# Point defects in crystals that contain aluminium: distance to the site's neighbours, change in volume per atom, density of states near the Fermi level and maximum atomic spin moment

This table holds distance to the site's neighbours, change in volume per atom, density of states near the Fermi level and maximum atomic spin moment for 17 point defects in crystals that contain aluminium. The values come from PBEsol calculations run in the unnamed plane-wave code.

```
crystal	crystal structure	defect	mean distance to neighbours (Å)	change in volume (%)	DOS within 0.4 eV of the Fermi level (states/eV per atom)	max. spin moment of an atom (μB)
Al4CoNiPt2	Amm2	25% Cu, +1.5% biaxial strain in the (001) plane	2.74	-1.164	0.5	0.27
Ti3NbAl2N2	P3m1	Mn-doped, cell of 32 atoms	2.05	-1.104	0.5	2.16
MnAl	P4/mmm	Co-doped, cell of 32 atoms	2.61	-0.814	0.6	2.33
Nb4Al3	P6/mmm	Cr-doped, cell of 28 atoms	3.02	-0.764	0.8	2.91
Mn3Al10	P6_3/mmc	Si-doped, cell of 26 atoms	2.78	-0.404	0.5	1.01
TaAlCo2	Heusler	W-doped, cell of 32 atoms	2.52	-0.360	0.6	1.03
AlFeCo2	Heusler	Zn-doped, cell of 32 atoms	2.45	-0.231	0.4	2.73
NbAlCo2	Heusler	Ga-doped, cell of 32 atoms	2.57	-0.061	0.5	1.02
AlPt	P2_13	6.25% Mn	2.65	0.039	0.2	3.23
Al2Ni3	P4/mmm	Cu-doped, cell of 40 atoms	2.61	0.274	0.6	0.11
MnAlCo2	Heusler	12.5% Ni	2.46	0.776	0.6	2.69
Mn6AlCuC2	P4/mmm	Ti-doped, cell of 40 atoms	2.02	0.790	0.9	2.38
MnAlFe2	Heusler	Zn-doped, cell of 32 atoms	2.47	1.171	0.9	2.13
Al2NiO4	spinel	Ti-doped, cell of 28 atoms	1.97	1.662	0.4	1.45
Al2CuO4	spinel	Ag-doped, cell of 28 atoms	2.09	2.757	0.5	0.68
MnAlGe	P4/nmm	25% Sn	2.69	4.306	0.6	1.72
AlRu	CsCl type	12.5% Gd	2.83	7.251	0.5	6.99
```

- The maximum atomic spin moment ranges from 0.11 μB for Cu-doped Al2Ni3 up to 6.99 μB for AlRu with 12.5% Gd.
- For these crystals, the change in volume per atom and the maximum atomic spin moment show no evident connection.
- A mean maximum atomic spin moment of 0.61 μB holds for the 3 crystals that contain nickel, compared with 2.36 μB for the others.